Tellurium-doped crystals: change in volume per atom and distance to the site's neighbours

The 15 tellurium-doped crystals in the following table are characterised by their change in volume per atom and distance to the site's neighbours, each value being the result of a calculation with SevenNet-l3i5 in SevenNet.

\begin{tabular}{lrrrr}
\hline
crystal & crystal structure & defect & change in volume (\%) & mean distance to neighbours (Å) \\
\hline
Ba2AgIO6 & Fm-3m & Te-doped, cell of 40 atoms & -0.7 & 1.97 \\
B & R-3m & Te-doped, cell of 48 atoms & 3.8 & 2.08 \\
BP & wurtzite & Te-doped, cell of 36 atoms & 2.2 & 2.17 \\
NaLi2PS4 & I-4 & Te-doped, cell of 32 atoms & 1.9 & 2.50 \\
SiGeSe2S2 & C2 & Te-doped, cell of 36 atoms & 1.3 & 2.54 \\
CsMn2P2 & I4/mmm & Te-doped, cell of 25 atoms & 1.9 & 2.54 \\
Ga4As3P & Amm2 & Te-doped, −1.5\% biaxial strain in the (001) plane, cell of 32 atoms & 1.1 & 2.65 \\
Al3AsN2 & Imm2 & Te-doped, cell of 30 atoms & 2.2 & 2.67 \\
Al4Ga2As5P & P3m1 & Te-doped, cell of 36 atoms & 1.6 & 2.69 \\
GaAlP2 & R3m & Te-doped, +4.5\% biaxial strain in the (0001) plane, cell of 28 atoms & 1.3 & 2.71 \\
GaInP2 & C2/m & Te-doped, cell of 36 atoms & 6.0 & 3.00 \\
PbICl & Pnma & Te-doped, cell of 24 atoms & 5.2 & 3.04 \\
NaCa2TlI6 & Amm2 & Te-doped, cell of 30 atoms & 1.0 & 3.11 \\
KI & rock salt & Te-doped, cell of 32 atoms & 0.5 & 3.51 \\
Na9Sb2P & Immm & Te-doped, cell of 24 atoms & 1.9 & 3.54 \\
\hline
\end{tabular}

The changes in volume per atom range from -0.7 % for Te-doped Ba2AgIO6 up to 6.0 % for Te-doped GaInP2. If one sets the distance to the site's neighbours against the change in volume per atom, no consistent pattern emerges for these crystals.